# Data on sheets that contain cadmium: effective electron mass and minimum direct gap

Listed here are 6 sheets that contain cadmium together with their effective electron mass and minimum direct gap, which were computed with r2SCAN+D3(BJ) using GPAW.

<table>
<tr><th>crystal</th><th>form</th><th>electron mass (mₑ)</th><th>minimum direct gap (eV)</th></tr>
<tr><td>MgCd2Cl6</td><td>3 layers</td><td>0.42</td><td>4.6</td></tr>
<tr><td>CdCl2</td><td>2 layers</td><td>0.42</td><td>4.5</td></tr>
<tr><td>ZnCdBr2Cl2</td><td>single layer</td><td>0.41</td><td>4.3</td></tr>
<tr><td>CdI2</td><td>single layer</td><td>0.47</td><td>3.1</td></tr>
<tr><td>Cd2I3Cl</td><td>3 layers</td><td>0.43</td><td>2.5</td></tr>
<tr><td>CdH2O2</td><td>4 layers</td><td>0.32</td><td>2.5</td></tr>
</table>

Across these entries, the effective electron mass does not follow the minimum direct gap in any recognizable way.